# Table of mean nearest-neighbour distance and work function for films that contain silicon

The table below gives the mean nearest-neighbour distance and work function of 10 films that contain silicon, calculated with r2SCAN+SOC in the unnamed code.

| crystal | crystal structure | film | mean nearest-neighbour distance (Å) | work function (eV) |
|---|---|---|---|---|
| BaSi2(10-11) | P6/mmm | 14.5 Å | 2.705 | 3.07 |
| Zr2WSi2(100) | P4/mbm | 6.7 Å | 2.588 | 3.87 |
| TiRu2Si(110) | Heusler | 18.9 Å | 2.552 | 4.34 |
| Ti2ReWSi2(10-10) | – | 8 Å, W at the surface | 2.490 | 4.60 |
| Ti2ReMoSi2(10-10) | – | 8 Å, Mo at the surface | 2.481 | 4.46 |
| TiReSi(10-10) | – | 8 Å, Re at the surface | 2.480 | 4.57 |
| YCu2Si2(100) | I4/mmm | 5.9 Å | 2.462 | 4.23 |
| Ti2CoReSi2(10-10) | – | 8 Å, Co at the surface | 2.405 | 4.23 |
| PdPtSi2(010) | Pmc2_1 | 6.0 Å | 2.366 | 4.99 |
| Si6GeC(11-20) | R3m | 9.2 Å | 2.169 | 5.05 |

The largest mean nearest-neighbour distance in the table belongs to BaSi2(10-11), at 2.705 Å, and the smallest to Si6GeC(11-20), at 2.169 Å. There is a general tendency for a larger work function to be accompanied by a smaller mean nearest-neighbour distance. Ti2ReWSi2(10-10) is an exception: its work function is larger than that of Ti2CoReSi2(10-10) (4.60 eV against 4.23 eV), yet its mean nearest-neighbour distance is larger (2.490 Å against 2.405 Å).